Each row gives the shear modulus, transverse speed of sound, elastic constant C33 and longitudinal speed of sound of one of 7 crystals of two elements, as calculated with PBEsol in the unnamed plane-wave code.

```
crystal  structure  shear modulus (GPa)  transverse speed of sound (km/s)  C33 (GPa)  longitudinal speed of sound (km/s)
ZnO       wurtzite                 40.4                             2.652     215.87                                 5.9
Ta3Nb2      I4/mmm                 57.1                             2.039     283.42                                 4.5
Nb5W2       I4/mmm                 59.2                             2.249     313.93                                 5.0
TiAl3       I4/mmm                 92.1                             5.178     227.49                                 8.3
LiPt8       I4/mmm                100.7                             2.253     346.71                                 4.4
TaW7         P-4m2                131.7                             2.642     588.08                                 5.0
VB2       P6_3/mmc                243.2                             7.036     629.88                                11.1
```

Shear modulus ranges from 40.4 GPa for ZnO to 243.2 GPa for VB2. On the whole, sorting by shear modulus also sorts by elastic constant C33, with some departures. The tendency fails for TiAl3 and Ta3Nb2. Although TiAl3 has the higher shear modulus (92.1 GPa against 57.1 GPa), its elastic constant C33 is lower (227.49 GPa against 283.42 GPa).